### Densities of states near the Fermi level of crystals that contain gold, calculated

Calculated values of densities of states near the Fermi level follow for 9 crystals that contain gold. Method: rev-vdW-DF2. Program: CP2K 2026.2. The input structures had already been relaxed using r2SCAN. Note on the mass column: it is taken from the formula and was not calculated. Whether each of these crystals can actually be made is not shown by these calculations. Some are known only on paper.

```
crystal             DOS within 0.2 eV of the Fermi level (states/eV per atom)  mean atomic mass (u)
AuPdBi8 (C222)                                                          0.575                 197.5
AgAu2Pt3 (C2)                                                           0.739                 181.2
AlAu5 (P-62m)                                                           0.299                 168.6
InAu3Pd (P3m1)                                                          0.364                 162.4
AgAu3Pd (P3m1)                                                          0.327                 161.0
CuAu3Pd (P3m1)                                                          0.338                 152.2
ZnAu2SnTe4 (I-42m)                                                      0.198                 136.1
BaIn2AuGe (I4mm)                                                        0.345                 127.3
BaAl2AuGe (I4mm)                                                        0.284                  92.2
```

The trend is positive. Crystals whose density of states near the Fermi level is higher usually show a higher mean atomic mass. BaIn2AuGe and AlAu5 do not fit. With 0.345 states/eV per atom against 0.299 states/eV per atom, BaIn2AuGe has the higher density of states near the Fermi level. Its mean atomic mass, 127.3 u, is nonetheless lower than that of AlAu5, 168.6 u. The density of states near the Fermi level of AgAu2Pt3 is the highest in the set (0.739 states/eV per atom). The density of states near the Fermi level of ZnAu2SnTe4 is the lowest (0.198 states/eV per atom).